## Computed minimum direct gaps for crystals that contain selenium

Below are 14 crystals that contain selenium with their minimum direct gaps, calculated with PBEsol using GPAW 26.7.0. The mean atomic mass comes straight from the formula, not from the calculations.

| crystal | structure | minimum direct gap (eV) | mean atomic mass (u) |
|---|---|---|---|
| Na2SeO3 | P321 | 4.3 | 28.82 |
| NaYSe2 | R-3m | 2.7 | 67.46 |
| Mg6SeS5 | P3m1 | 2.7 | 32.09 |
| Na2Si2Se5 | Cmcm | 2.5 | 55.22 |
| Zn2SeS | Pmc2_1 | 1.6 | 60.45 |
| BaLi2Se2 | I4/mmm | 1.5 | 61.83 |
| VTl3Se4 | I-43m | 1.5 | 122.50 |
| MgCdSe2 | R3m | 1.3 | 73.66 |
| Na3SbSe4 | I-43m | 0.9 | 63.33 |
| MgCd5Se6 | P3m1 | 0.7 | 88.35 |
| MgCd5TeSe5 | Cm | 0.6 | 92.40 |
| Ge2TeSe | P3m1 | 0.4 | 87.96 |
| Hf2Sn2SeS7 | P1 | 0.3 | 74.82 |
| NaHfCuSe3 | Pnma | 0.3 | 83.66 |

Crystals with a larger minimum direct gap tend to have a lower mean atomic mass. VTl3Se4 and Hf2Sn2SeS7 go against this. VTl3Se4 has the larger minimum direct gap (1.5 eV against 0.3 eV), yet its mean atomic mass is higher (122.50 u against 74.82 u).